Crystals that contain sulfur and their effective hole mass, formation energy and effective electron mass

This table presents the effective hole mass, formation energy and effective electron mass of 10 crystals that contain sulfur. The values were computed with PBE+D3(BJ) using GPAW.

```
crystal             hole mass (mₑ)  formation energy (eV/atom)  electron mass (mₑ)
AlGa2InS4 (P3m1)               0.5                       -0.73                0.66
Mo4SeS7 (P3m1)                 1.0                       -0.97                0.65
W3MoSeS7 (P3m1)                0.8                       -0.93                0.59
WMo2SeS5 (P3m1)                0.8                       -0.94                0.58
W2SeS3 (P3m1)                  0.7                       -0.86                0.50
Ga6In2Se5S3 (P3m1)             0.3                       -0.58                0.13
Ga6TeSe3S2 (P321)              0.3                       -0.57                0.13
Ga2In2Se3S (Cm)                0.2                       -0.55                0.12
In4Se3S (Pmn2_1)               0.2                       -0.51                0.09
GaIn3Se3S (P3m1)               0.2                       -0.52                0.09
```

Among the crystals in the table, In4Se3S has the highest formation energy, at -0.51 eV/atom, while Mo4SeS7 has the lowest, at -0.97 eV/atom. A higher formation energy is usually accompanied by a smaller effective hole mass in this table. Splitting the table into the 3 crystals that contain molybdenum and the remainder gives mean formation energies of -0.95 eV/atom and -0.62 eV/atom, respectively.